Using GPAW 26.7.0 with GLLB-SC, we calculated the minimum direct gap, effective electron mass and effective hole mass of 9 crystals of three elements. The table summarizes the values. The calculations were performed on crystal structures previously relaxed with rVV10. The mean atomic mass in the table is not a result of the calculations. It follows directly from the formula.

| crystal | minimum direct gap (eV) | electron mass (mₑ) | mean atomic mass (u) | hole mass (mₑ) |
|---|---|---|---|---|
| CdSnO2 (P4/nmm) | 2.06 | 0.556 | 65.8 | 0.88 |
| Sc2Ge2S5 (P-3m1) | 1.73 | 0.411 | 43.9 | 0.47 |
| Sc2Ge2Se5 (P-3m1) | 1.42 | 0.279 | 70.0 | 0.45 |
| Ge2TeSe (Pmc2_1) | 1.06 | 0.219 | 88.0 | 0.53 |
| Ga4TeSe3 (P3m1) | 0.78 | 0.107 | 80.4 | 0.20 |
| W4Te7Se (Pm) | 1.09 | 0.552 | 142.3 | 0.52 |
| Sc2Ge2Te5 (P-3m1) | 1.32 | 0.531 | 97.0 | 0.47 |
| Mo4Te7Se (Pm) | 1.12 | 0.821 | 113.0 | 1.90 |
| In2ICl (Amm2) | 2.12 | 0.296 | 98.0 | 0.33 |

The effective hole mass ranges from 0.20 mₑ for Ga4TeSe3 to 1.90 mₑ for Mo4Te7Se. In most cases, a larger effective electron mass goes together with a larger effective hole mass. Compare Sc2Ge2S5 and Ge2TeSe: the effective electron mass is larger for Sc2Ge2S5 (0.411 mₑ as opposed to 0.219 mₑ), yet the effective hole mass of Sc2Ge2S5 is smaller, at 0.47 mₑ against 0.53 mₑ. The series Sc2Ge2S5 0.47 mₑ, Sc2Ge2Se5 0.45 mₑ, Sc2Ge2Te5 0.47 mₑ replaces one element by the next one down its group. The effective hole mass does not change in a single direction along it.